The table below gives the density, formation energy and volume per atom of 13 crystals of space group Imm2 that contain antimony, calculated with PET-MAD-S 1.6+D3(BJ) in UPET 0.3.1.

```
crystal,density (g/cm³),formation energy (eV/atom),volume per atom (Å³)
In3Sb2As,5.71,-0.2463,32.1
Ga2InSb3,5.66,-0.2018,30.3
Ga3Sb2As,5.55,-0.2770,26.3
AlIn4Sb5,5.47,-0.2057,33.2
In3SbAsP,5.45,-0.2804,29.1
AlGaInSb3,5.22,-0.2008,30.6
Ga3SbAsP,5.16,-0.3471,23.4
AlGa2Sb2As,5.07,-0.2921,26.5
Al2Ga3Sb3As2,4.95,-0.3007,26.1
Al4GaSb5,4.51,-0.2192,29.0
Al3Sb2As,4.13,-0.3279,26.8
Al5SbAs3P,3.65,-0.5161,23.3
Al3SbAsP,3.59,-0.4614,23.8
```

In most cases, going to a crystal with a larger volume per atom also brings a higher formation energy. The tendency does not hold everywhere. Take In3Sb2As and Ga2InSb3: In3Sb2As has the larger volume per atom, 32.1 Å³ against 30.3 Å³, but its formation energy of -0.2463 eV/atom is lower than the -0.2018 eV/atom of Ga2InSb3. Do not expect every group to give a clean trend: in Al3SbAsP 23.8 Å³, Ga3SbAsP 23.4 Å³, In3SbAsP 29.1 Å³ the volume per atom does not rise or fall throughout. Calculations of this kind do not show whether all of these crystals can be made. Some of them exist only on paper.